### Calculated lattice parameter a and elastic constant C11 of crystals with the spinel structure

Calculations with PET-OMat-S in UPET were carried out for 16 crystals with the spinel structure, and the resulting lattice parameter a and elastic constant C11 are collected below.

| crystal | a (Å) | C11 (GPa) |
|---|---|---|
| LiCo2O4 | 8.04 | 179.1 |
| Al2NiO4 | 8.17 | 246.4 |
| ZnAl2O4 | 8.18 | 282.9 |
| MnNi2O4 | 8.39 | 160.9 |
| Al2PdO4 | 8.44 | 194.8 |
| AlRu2O4 | 8.44 | 333.9 |
| Mg2TiO4 | 8.47 | 227.1 |
| Mn2SiO4 | 8.47 | 248.5 |
| CdAl2O4 | 8.48 | 237.5 |
| HfFe2O4 | 8.86 | 174.3 |
| ZrFe2O4 | 8.89 | 179.8 |
| In2NiO4 | 9.05 | 145.1 |
| Al2CdS4 | 10.37 | 98.7 |
| In2NiS4 | 10.54 | 101.3 |
| In2FeS4 | 10.67 | 95.1 |
| In2CdS4 | 11.02 | 78.0 |

A larger lattice parameter a mostly goes with a lower elastic constant C11. The tendency does not hold for Mn2SiO4 compared with LiCo2O4. With lattice parameter a values of 8.47 Å and 8.04 Å, their elastic constants C11 are 248.5 GPa and 179.1 GPa, so the elastic constant C11 of Mn2SiO4 is higher. At the ends of the range of the lattice parameter a stand In2CdS4 (11.02 Å) and LiCo2O4 (8.04 Å).